## Calculated change in volume per atom, density of states near the Fermi level and distance to the site's neighbours of point defects in crystals that contain aluminium

The following table covers 10 point defects in crystals that contain aluminium. The change in volume per atom, density of states near the Fermi level and distance to the site's neighbours given there were calculated in VASP with PBEsol.

<table>
<tr><th>crystal</th><th>crystal structure</th><th>defect</th><th>change in volume (%)</th><th>DOS within 0.4 eV of the Fermi level (states/eV per atom)</th><th>mean distance to neighbours (Å)</th></tr>
<tr><td>Al4NiPt2Ir</td><td>Pmm2</td><td>12.5% Cd</td><td>3.46</td><td>0.356</td><td>2.8749</td></tr>
<tr><td>SrAl4</td><td>I4/mmm</td><td>Zn-doped, cell of 25 atoms</td><td>−0.80</td><td>0.279</td><td>2.6087</td></tr>
<tr><td>Ti3Nb3Al2C4</td><td>P3m1</td><td>12.5% Hg</td><td>0.80</td><td>0.337</td><td>3.0095</td></tr>
<tr><td>Al3Co</td><td>Cu3Au type</td><td>11.1% Ni</td><td>0.33</td><td>0.406</td><td>2.6804</td></tr>
<tr><td>LiAl</td><td>R-3m</td><td>6.25% Mg, +2% biaxial strain in the (111) plane</td><td>0.49</td><td>0.215</td><td>2.8239</td></tr>
<tr><td>Al2CuAg</td><td>P-6m2</td><td>25% In</td><td>4.46</td><td>0.356</td><td>2.9066</td></tr>
<tr><td>TiTaAl12Mo2</td><td>I4/mmm</td><td>Ga-doped, cell of 32 atoms</td><td>0.02</td><td>0.381</td><td>2.7826</td></tr>
<tr><td>AlRu</td><td>P4/mmm</td><td>12.5% Ga, +3% biaxial strain in the (001) plane</td><td>−0.04</td><td>0.742</td><td>2.7791</td></tr>
<tr><td>HfAl2</td><td>P6_3/mmc</td><td>Ti-doped, cell of 36 atoms</td><td>−0.57</td><td>0.371</td><td>3.0831</td></tr>
<tr><td>AlCo</td><td>NiAs type</td><td>12.5% In</td><td>3.92</td><td>0.877</td><td>2.6457</td></tr>
</table>

Across these crystals, the change in volume per atom and the distance to the site's neighbours vary without any clear relation to each other.